For each of 19 point defects in crystals that contain magnesium, the maximum atomic spin moment and gap between filled and empty levels were calculated using HSE06 as implemented in the unnamed code, and the results are collected in the following table. The crystal structures had previously been relaxed with r2SCAN.

```
crystal	crystal structure	defect	max. spin moment of an atom (μB)	gap between filled and empty levels (eV)
MgAl2O4	spinel	Ge-doped, cell of 56 atoms	0.30	1.18
MgZnO2	P3m1	P-doped, cell of 36 atoms	0.33	0.00
Mg3BN3	P4/mmm	Mg vacancy (5-fold site), cell of 55 atoms	0.37	0.00
Mg2VO3	Immm	O vacancy (site 2 of 2), cell of 47 atoms	2.34	3.57
MgO	rock salt	Cr-doped, cell of 54 atoms	3.35	2.90
MgZn5O6	Cm	Cu-doped, cell of 36 atoms	0.77	2.74
MgO2	Pa-3	Sc-doped, cell of 48 atoms	0.15	0.00
MgCo2O4	spinel	Co vacancy, cell of 27 atoms	0.36	0.49
MgMoO4	C2/m	Cu-doped, cell of 24 atoms	0.80	3.52
MgCd5S6	P3m1	Cd vacancy (site 3 of 5), cell of 47 atoms	0.40	0.11
MgCN2	P6_3/mmc	Au-doped, cell of 72 atoms	0.46	1.48
Mg2SiO4	Cmc2_1	Ga-doped, cell of 42 atoms	0.20	0.05
Mg3Nb6O11	P-3m1	Mo-doped, cell of 40 atoms	0.68	1.01
MgBe3O4	I-42m	Cu-doped, cell of 64 atoms	0.75	3.35
MgSc2GeO6	P2_1/c	P-doped, cell of 40 atoms	0.33	2.14
MgMnTeO6	P312	Te interstitial, cell of 28 atoms	2.55	0.55
MgTa2O6	P4_2/mnm	Ru-doped, cell of 36 atoms	1.86	2.51
Mg6NiO8	Fm-3m	Li interstitial, cell of 61 atoms	0.89	2.17
Mg2ZnO3	P2/m	Au-doped, cell of 48 atoms	0.49	1.64
```

The O vacancy in Mg2VO3 (3.57 eV) and Cu-doped MgMoO4 (3.52 eV) differ little in gap between filled and empty levels. Their maximum atomic spin moments, 2.34 μB and 0.80 μB, are however clearly distinct. On the whole, the maximum atomic spin moment tends to be larger where the gap between filled and empty levels is larger. The trend does not hold for Cu-doped MgBe3O4 and the Te interstitial in MgMnTeO6. The gap between filled and empty levels is larger for Cu-doped MgBe3O4 (3.35 eV) than for the Te interstitial in MgMnTeO6 (0.55 eV), but the maximum atomic spin moment of Cu-doped MgBe3O4, 0.75 μB, is smaller than the 2.55 μB of the Te interstitial in MgMnTeO6. Of the crystals listed, 16 contain oxygen. Their gap between filled and empty levels averages 1.74 eV, whereas the remaining crystals average 0.53 eV.